The volume per atom, density and formation energy of crystals that contain zirconium from calculation

The calculations used PBE+D3(BJ) as implemented in VASP. They were carried out for 7 crystals that contain zirconium. The table gives the resulting volume per atom, density and formation energy.

```
crystal      structure  volume per atom (Å³)  density (g/cm³)  formation energy (eV/atom)
ZrTeSe             R3m                27.020             6.10                       -0.98
ZrHfTa2Se8        P2/m                22.478             7.78                       -1.03
Zr4Hf3TaS16       P3m1                21.234             5.19                       -1.59
Zr2TiMoSe8        P2/m                21.763             6.09                       -1.01
ZrHfBr3Cl5          P1                29.461             3.87                       -1.82
ZrHf2TiTe8        P2/m                27.621             7.60                       -0.80
ZrS2          fluorite                19.837             4.33                       -1.43
```

No crystal in the table exceeds the volume per atom of ZrHfBr3Cl5, which is 29.461 Å³. None falls below that of ZrS2, which is 19.837 Å³. In this table, the formation energy does not follow the volume per atom in any clear way.